# Calculated surface energy and density of states near the Fermi level for films that contain tantalum

Listed here are 12 films that contain tantalum together with their surface energy and density of states near the Fermi level, which were obtained from PBEsol calculations in GPAW.

```
crystal        crystal structure    film  surface energy (J/m²)  DOS within 0.2 eV of the Fermi level (states/eV per atom)
TaC(11-20)               WC type   6.0 Å                    2.9                                                       0.48
Ta5Nb(100)                  P2/m   8.5 Å                    2.9                                                       1.28
TaNbN2(11-20)              P-6m2   4.4 Å                    2.8                                                       0.73
TaW3Si8(001)                C2/m  11.9 Å                    2.6                                                       0.46
Ta4VC5(010)                 Immm   6.6 Å                    1.7                                                       0.38
Ta2GeTe(010)                Imm2   7.2 Å                    2.0                                                       0.55
TaWGe4(100)                 Cmmm   9.4 Å                    2.0                                                       0.64
TaCo2Mo(110)                Pmmm   6.5 Å                    2.8                                                       1.28
Ta2N3(100)                  Pnma   8.2 Å                    2.2                                                       0.27
TaMo(110)              CsCl type   4.5 Å                    3.0                                                       1.33
Ta3Ga2(100)               P4/mbm   6.9 Å                    2.9                                                       0.78
TaNb2Al9(001)               Immm  11.5 Å                    2.1                                                       0.43
```

Among these crystals, TaMo(110) has the highest density of states near the Fermi level, 1.33 states/eV per atom, and Ta2N3(100) the lowest density of states near the Fermi level, 0.27 states/eV per atom. Moving to entries with a higher density of states near the Fermi level, one usually finds that the surface energy is higher as well. Compared with TaW3Si8(001), TaWGe4(100) has a higher density of states near the Fermi level (0.64 states/eV per atom vs. 0.46 states/eV per atom) and still a lower surface energy (2.0 J/m² vs. 2.6 J/m²), contrary to the trend.